## Calculated band gap and ionisation energy of sheets that contain bismuth

For 13 sheets that contain bismuth, the band gap and ionisation energy were calculated in VASP at the LDA level and are listed below. Structures used here had been relaxed beforehand with PBE+D3(BJ).

```
crystal               form  band gap (eV)  ionisation energy (eV)
BiSb3Te6          2 layers            0.4                     5.0
BiSbTe3           2 layers            0.4                     5.1
BiSbTe2Se     single layer            0.7                     5.4
Bi2Sb2Te3Se3  single layer            0.4                     5.4
Bi3SbTe6      single layer            0.8                     5.5
Bi4Te5Se      single layer            0.8                     5.6
Bi2Te2S       single layer            0.9                     5.6
BiSbSe3           2 layers            0.4                     5.6
Bi2TeSe2      single layer            1.1                     6.1
Bi2Se2S       single layer            0.9                     6.2
BiI3              4 layers            2.3                     6.5
BiSbN2F2          2 layers            1.7                     6.8
NaBiCl4           2 layers            2.6                     7.7
```

Averaged over the 8 crystals that contain tellurium, the band gap is 0.7 eV, against 1.6 eV for the rest. Where ionisation energy is higher, band gap is usually larger too. Against the tendency, BiSbSe3 shows a higher ionisation energy than BiSbTe2Se (5.6 eV vs. 5.4 eV), while its band gap is smaller (0.4 eV vs. 0.7 eV).